# Table of density and volume per atom for crystals that contain antimony

For 13 crystals that contain antimony, the density and volume per atom were calculated with r2SCAN+rVV10. The program used was VASP. The table below shows the results. Unlike the other columns, the mean atomic mass is fixed by the formula and needs no calculation.

```json
[
  {"crystal": "PbSb2Te4 (R-3m)", "density (g/cm³)": 6.8, "mean atomic mass (u)": 137.3, "volume per atom (Å³)": 33.35},
  {"crystal": "TmSb (zinc blende)", "density (g/cm³)": 5.9, "mean atomic mass (u)": 145.3, "volume per atom (Å³)": 41.05},
  {"crystal": "GaSbP2 (P3m1)", "density (g/cm³)": 4.1, "mean atomic mass (u)": 63.4, "volume per atom (Å³)": 25.94},
  {"crystal": "BSb (P-6m2)", "density (g/cm³)": 4.7, "mean atomic mass (u)": 66.3, "volume per atom (Å³)": 23.26},
  {"crystal": "Cs2Al2Sb2O7 (P-3m1)", "density (g/cm³)": 4.5, "mean atomic mass (u)": 51.9, "volume per atom (Å³)": 19.12},
  {"crystal": "Bi3SbTe4Se2 (Pm)", "density (g/cm³)": 7.2, "mean atomic mass (u)": 141.7, "volume per atom (Å³)": 32.65},
  {"crystal": "LiYbRhSb (F-43m)", "density (g/cm³)": 9.5, "mean atomic mass (u)": 101.2, "volume per atom (Å³)": 17.76},
  {"crystal": "InAlSb2 (P-4m2)", "density (g/cm³)": 5.0, "mean atomic mass (u)": 96.3, "volume per atom (Å³)": 31.89},
  {"crystal": "InB2Sb3 (Fmm2)", "density (g/cm³)": 5.4, "mean atomic mass (u)": 83.6, "volume per atom (Å³)": 25.95},
  {"crystal": "Sb4SeS (P-3m1)", "density (g/cm³)": 6.0, "mean atomic mass (u)": 99.7, "volume per atom (Å³)": 27.53},
  {"crystal": "GaAlSb2 (P-4m2)", "density (g/cm³)": 4.9, "mean atomic mass (u)": 85.1, "volume per atom (Å³)": 28.96},
  {"crystal": "Li2BiSbS4 (Pmma)", "density (g/cm³)": 4.8, "mean atomic mass (u)": 59.1, "volume per atom (Å³)": 20.54},
  {"crystal": "AlBSb2 (P3m1)", "density (g/cm³)": 5.0, "mean atomic mass (u)": 70.3, "volume per atom (Å³)": 23.51}
]
```

When the crystals are compared by volume per atom, those with a larger volume per atom mostly also have a higher mean atomic mass. GaSbP2 and LiYbRhSb do not follow this tendency. GaSbP2 has the larger volume per atom (25.94 Å³ against 17.76 Å³), but its mean atomic mass is lower (63.4 u against 101.2 u). The largest volume per atom in the table belongs to TmSb (41.05 Å³), and the smallest to LiYbRhSb (17.76 Å³).